Crystals that contain yttrium: mean nearest-neighbour distance and density

For 10 crystals that contain yttrium, the mean nearest-neighbour distance and density given below were calculated at the PBEsol level using Quantum ESPRESSO 7.5.

```
crystal	structure	mean nearest-neighbour distance (Å)	density (g/cm³)
YNi3	Cu3Au type	2.683	8.052
YSc6N7	R-3m	2.255	4.681
LaYBe2O5	Cc	1.774	5.613
RbYTiO4	I4mm	2.137	4.380
Y2SO2	P-3m1	2.366	5.019
Y2Zn2AuPt	P4mm	2.825	10.166
Y2In3Cd3	P-6m2	2.981	6.927
LaYCF	R3m	2.492	6.231
Y2GaInSe6	P-6m2	2.647	5.165
YSc2N3	C2/c	2.250	4.999
```

The largest mean nearest-neighbour distance in the table belongs to Y2In3Cd3 (2.981 Å). The smallest belongs to LaYBe2O5 (1.774 Å). Crystals with a larger mean nearest-neighbour distance tend to have a higher density as well. The tendency does not hold for YSc6N7 and LaYBe2O5. Although YSc6N7 has a larger mean nearest-neighbour distance (2.255 Å, against 1.774 Å for LaYBe2O5), its density of 4.681 g/cm³ is lower than the 5.613 g/cm³ of LaYBe2O5. YNi3 (mean nearest-neighbour distance 2.683 Å, density 8.052 g/cm³) and Y2GaInSe6 (mean nearest-neighbour distance 2.647 Å, density 5.165 g/cm³) are nearly matched in the first property and distinct in the second.